Here are 17 crystals of space group R-3m that contain oxygen with their formation energy and effective electron mass. The values come from PBEsol calculations run in VASP 6.6.1.

```
crystal,formation energy (eV/atom),electron mass (mₑ)
La4Hf3TiO14,-3.623,2.2
Ba3Mn2O8,-2.418,1.6
ZnNi3O4,-0.851,1.2
K2MgC2O6,-1.989,1.1
ScSb5O12,-1.662,0.9
Mg2Pt3O8,-1.291,0.9
Cu3AuO2,-0.294,0.7
SrCa2Zr2Nb2O12,-3.110,0.5
K2ZnS2O6,-1.660,0.5
SrCaO2,-2.924,0.5
Ba2SO,-2.317,0.5
Mg4ZnO5,-2.537,0.4
HfSnO4,-2.576,0.4
Cs2O,-1.089,0.4
LaSiO,-2.188,0.3
Mg2ScGa3O8,-2.505,0.3
Mg2AlIn3O8,-2.206,0.3
```

The formation energy and the effective electron mass don't appear to be related in any obvious way here. Of all the crystals listed, Cu3AuO2 has the highest formation energy and La4Hf3TiO14 the lowest formation energy: −0.294 eV/atom and −3.623 eV/atom, respectively.